### Data brief on crystals that contain selenium: band gaps

I ran HSE06@PBE calculations in GPAW on 13 crystals that contain selenium, and the table below collects their band gaps. Before these calculations, all structures were relaxed with LDA. I took the mean atomic mass from the formula, not from the calculations.

```
crystal            structure  band gap (eV)  mean atomic mass (u)
Mg4TeSe2S               Amm2          2.642                 51.85
Cs5SeCl3               P-62m          1.860                 94.43
K2Se            antifluorite          3.205                 52.39
MgZnCd4Se6                Pm          1.841                 84.43
K2SeBr6                Fm-3m          2.232                 70.73
Zn8Cd2Te3Se4S3            Pm          1.583                 77.14
Mg6ZnCdSe8              Cmmm          1.117                 59.71
PdPtSe2S2             P2_1/c          1.071                 87.26
Cd8Se7S                   Pm          1.568                 92.76
Y2Te2Se                P-6m2          1.304                102.40
Li2SeO3                   Cc          5.012                 23.47
Zn8Cd2TeSe4S5             Pm          1.978                 67.58
MgPbTeSe                P3m1          1.289                109.52
```

Li2SeO3 has the largest band gap here (5.012 eV), while PdPtSe2S2 has the smallest (1.071 eV). As a rule, the mean atomic mass is lower where the band gap is larger, with some exceptions. Cs5SeCl3 and Mg6ZnCdSe8 do not fit the tendency. With 1.860 eV against 1.117 eV, Cs5SeCl3 has the larger band gap, while its mean atomic mass of 94.43 u is higher than the 59.71 u of Mg6ZnCdSe8.